Calculations with WC in Quantum ESPRESSO gave the band gaps shown here. The table contains 8 crystals with the rutile structure. These calculations start from structures relaxed with PBEsol. Unlike the other columns, the mean atomic mass is fixed by the formula. Band gaps calculated with WC are usually smaller than measured ones.

```
crystal  band gap (eV)  mean atomic mass (u)
RuO2              0.00                    44
VO2               0.00                    28
HfS2              0.27                    81
SiO2              5.32                    20
SnO2              0.84                    50
TaO2              0.00                    71
HfO2              4.00                    70
SnS2              0.00                    61
```

TaO2 and HfO2 have nearly the same mean atomic mass, at 71 u and 70 u. Their values of the band gap differ clearly, at 0.00 eV and 4.00 eV. The mean atomic mass and the band gap show no clear relation in this table.